Maximum atomic spin moment and mean nearest-neighbour distance for a set of films with (001) faces

The maximum atomic spin moment and mean nearest-neighbour distance of 7 films with (001) faces were calculated with PBEsol in GPAW, and the results are collected in the following table.

| crystal | crystal structure | film | max. spin moment of an atom (μB) | mean nearest-neighbour distance (Å) |
|---|---|---|---|---|
| CoRuSi2(001) | P2_1 | 4.6 Å | 0.1 | 2.3395 |
| Ni(001) | fcc | 3.5 Å | 0.8 | 2.3707 |
| Co(001) | fcc | 13.8 Å | 1.8 | 2.4343 |
| Fe2SiGe(001) | P2_1 | 4.5 Å | 2.0 | 2.3133 |
| MnS2(001) | Fd-3m | 9.3 Å | 2.7 | 2.2472 |
| FeCo(001) | P2/c | 8.0 Å | 2.8 | 2.3345 |
| MnAu2(001) | I4/mmm | 4.3 Å | 4.0 | 2.7696 |

With 4.0 μB, MnAu2(001) has the largest maximum atomic spin moment of all entries, whereas the maximum atomic spin moment of CoRuSi2(001), 0.1 μB, is the smallest. Within this set, the maximum atomic spin moment gives no useful indication of the mean nearest-neighbour distance.